To get a feel for how such data can be read, we start from a table of 10 crystals of space group P4/mmm. Their density, density of states near the Fermi level and mean nearest-neighbour distance were calculated with PBEsol in CP2K 2026.2.

```
crystal    density (g/cm³)  DOS within 0.2 eV of the Fermi level (states/eV per atom)  mean nearest-neighbour distance (Å)
CaLaSn6              6.699                                                       0.47                                3.369
TaRh                15.246                                                       0.75                                2.774
PtGeTeSe             9.212                                                       0.38                                2.769
AlAgRe2             14.296                                                       0.85                                2.638
NiPd                10.746                                                       1.60                                2.599
Lu2Y2O               8.074                                                       1.06                                2.574
NbCo2Ni              9.551                                                       0.62                                2.535
Sr2NbBiO6            6.171                                                       0.12                                2.235
ZrHfTi2N4            8.217                                                       0.40                                2.181
Sr2NbAsO6            5.451                                                       0.08                                2.151
```

If we sort the table by density, TaRh comes out on top with 15.246 g/cm³, and Sr2NbAsO6 sits at the bottom with 5.451 g/cm³. The density and the density of states near the Fermi level generally go up together here: where the density is higher, the density of states near the Fermi level is usually higher too. We should not expect the rule to hold for every pair. For NbCo2Ni and Lu2Y2O, the density values are 9.551 g/cm³ and 8.074 g/cm³, so NbCo2Ni has the higher one, but the density of states near the Fermi level values are 0.62 states/eV per atom and 1.06 states/eV per atom, and the density of states near the Fermi level of NbCo2Ni is lower. Averaged over the 3 crystals that contain oxygen, the density is 6.565 g/cm³. For all the other crystals, the average is 10.567 g/cm³. Looking only at the density, we could hardly tell Lu2Y2O (8.074 g/cm³) from ZrHfTi2N4 (8.217 g/cm³). Their density of states near the Fermi level, on the other hand, is clearly different, with 1.06 states/eV per atom and 0.40 states/eV per atom.